## Density of states near the Fermi level and work function of films that contain palladium

The table below lists the density of states near the Fermi level and work function of 12 films that contain palladium. All values were calculated with PBEsol in CP2K.

| crystal | crystal structure | film | DOS within 0.2 eV of the Fermi level (states/eV per atom) | work function (eV) |
|---|---|---|---|---|
| Y2Nb2NiPd(110) | – | 9 Å, Ni at the surface | 0.90 | 3.335 |
| InNi2AuPd2Sb2(100) | – | 7 Å, Au at the surface | 0.65 | 4.631 |
| Ag3Pd(311) | – | 10 Å, Pd at the surface | 0.38 | 4.943 |
| InNi2Pd2SnSb2(100) | – | 7 Å, Sn at the surface | 0.47 | 4.425 |
| CuPd3(100) | I4/mmm | 3.8 Å | 1.70 | 5.037 |
| CoPdO2(11-20) | R-3m | 7.0 Å | 0.57 | 4.560 |
| GaPd2Sb(100) | Pmn2_1 | 5.6 Å | 0.55 | 4.588 |
| Co3Pd2(001) | C2/m | 4.1 Å | 1.28 | 4.253 |
| PdRh(10-11) | R-3m | 7.0 Å | 1.78 | 5.109 |
| PdGe(001) | Pnma | 9.3 Å | 0.54 | 4.609 |
| Pd4Se(001) | P-42_1c | 5.6 Å | 0.82 | 4.941 |
| Y2Nb2AgPd(110) | – | 9 Å, Ag at the surface | 1.24 | 3.493 |

The work function ranges from 3.335 eV for Y2Nb2NiPd(110) to 5.109 eV for PdRh(10-11). The work function and the density of states near the Fermi level appear to vary independently of each other within this set.